### Computed ionisation energy, electron affinity, mean nearest-neighbour distance and band gap of films with (111) faces that contain chlorine

This table gives calculated values of the ionisation energy, electron affinity, mean nearest-neighbour distance and band gap for 8 films with (111) faces that contain chlorine. All values come from r2SCAN calculations run in VASP.

```
crystal	crystal structure	film	ionisation energy (eV)	electron affinity (eV)	mean nearest-neighbour distance (Å)	band gap (eV)
Rb2PdCl6(111)	Fm-3m	11.4 Å	7.03	5.412	2.5798	1.615
Si3Cl(111)	–	9 Å, H-capped, Cl at the surface	5.85	4.700	2.2059	1.154
Rb2SnCl6(111)	Fm-3m	11.7 Å	7.23	3.963	2.6818	3.264
Cs2SnCl6(111)	Fm-3m	11.9 Å	7.12	3.747	2.7201	3.374
Rb2TeCl6(111)	Fm-3m	18.3 Å	6.27	3.435	2.7707	2.836
Cs2TeCl6(111)	Fm-3m	12.0 Å	6.21	3.223	2.8009	2.987
CaCl2(111)	fluorite	3.8 Å	7.69	2.007	2.9431	5.685
BaCl2(111)	fluorite	12.5 Å	7.44	1.343	3.1628	6.093
```

Of all crystals in the table, Rb2PdCl6(111) has the largest electron affinity (5.412 eV), and BaCl2(111) has the smallest electron affinity (1.343 eV). The electron affinity and the mean nearest-neighbour distance tend to move in opposite directions in this table, although not every pair of crystals follows the pattern. Not every pair fits. Take Rb2PdCl6(111) (electron affinity 5.412 eV, mean nearest-neighbour distance 2.5798 Å) and Si3Cl(111) (electron affinity 4.700 eV, mean nearest-neighbour distance 2.2059 Å): Rb2PdCl6(111) has the larger electron affinity, yet its mean nearest-neighbour distance is larger. The 3 crystals that contain rubidium have a mean electron affinity of 4.270 eV, the others one of 3.004 eV.